In the table, calculated values of the shear modulus and maximum zone-centre phonon frequency without LO shift are given for 10 crystals of space group Cm. The calculations were performed with GPAW 26.7.0 at the PBEsol level. Unlike the other quantities, the mean atomic mass follows from the composition alone and was not obtained from the calculations.

| crystal | shear modulus (GPa) | mean atomic mass (u) | max. phonon at Γ, no LO shift (cm⁻¹) |
|---|---|---|---|
| In4AsP3 | 30.6 | 78.39 | 320.54 |
| Si2Ge3Sn | 46.6 | 65.46 | 456.95 |
| In3SbAsP | 26.2 | 95.35 | 306.17 |
| TaNbP4 | 114.6 | 66.29 | 446.08 |
| ZnInAgTe3 | 17.1 | 111.81 | 188.47 |
| AlIn2Sb2P | 27.2 | 88.52 | 406.08 |
| Ge4TeSeS2 | 17.5 | 70.15 | 235.73 |
| Cd3TeSeS | 16.1 | 95.98 | 264.03 |
| ZnBeTeS | 37.2 | 58.51 | 538.92 |
| SiGe | 54.9 | 50.36 | 475.87 |

The shear modulus ranges from 16.1 GPa for Cd3TeSeS to 114.6 GPa for TaNbP4. Crystals with a higher shear modulus tend to have a higher maximum zone-centre phonon frequency without LO shift as well.

TaNbP4 goes against this: its shear modulus is higher than that of ZnBeTeS (114.6 GPa against 37.2 GPa), yet its maximum zone-centre phonon frequency without LO shift is lower (446.08 cm⁻¹ against 538.92 cm⁻¹). When the crystals are divided according to whether they contain tellurium, mean shear moduli of 22.0 GPa (for the 4 that do) and 50.0 GPa (for the others) are found.